This table holds the density and mean nearest-neighbour distance of 10 crystals that contain selenium. The numbers come from SevenNet-0 calculations run in SevenNet 0.13.0. The mean atomic mass does not come from the calculations. You can get it from the formula alone.

```
crystal,structure,mean atomic mass (u),density (g/cm³),mean nearest-neighbour distance (Å)
TiSe,NiAs type,63.42,6.10,2.61
ZnCr2Se4,spinel,69.32,5.40,2.51
ScTlSe2,R-3m,101.82,6.40,2.88
ZnCd3Se4,Cm,89.81,5.27,2.59
NbTl3Se4,I-43m,127.74,6.53,2.75
Pb4Te2SeS,Pmmm,149.38,7.70,3.16
Ge4TeSeS2,Pmmm,70.15,5.08,2.81
Zr2Pb3Se7,I4/mmm,113.07,6.50,2.76
HfSnSe4,P-4m2,102.18,6.82,2.74
Hg2SeS,P-4m2,128.05,7.35,2.64
```

Crystals with a higher mean atomic mass tend to have a higher density as well. Not all crystals follow it. ZnCd3Se4 has a higher mean atomic mass than TiSe, 89.81 u versus 63.42 u. Its density, however, is lower: 5.27 g/cm³ versus 6.10 g/cm³. ZnCd3Se4 is less dense than TiSe because its atoms take up more room (28.32 Å³ against 17.27 Å³). This outweighs their higher mass. Density is mean atomic mass divided by volume per atom. The density spans from 5.08 g/cm³ for Ge4TeSeS2 to 7.70 g/cm³ for Pb4Te2SeS.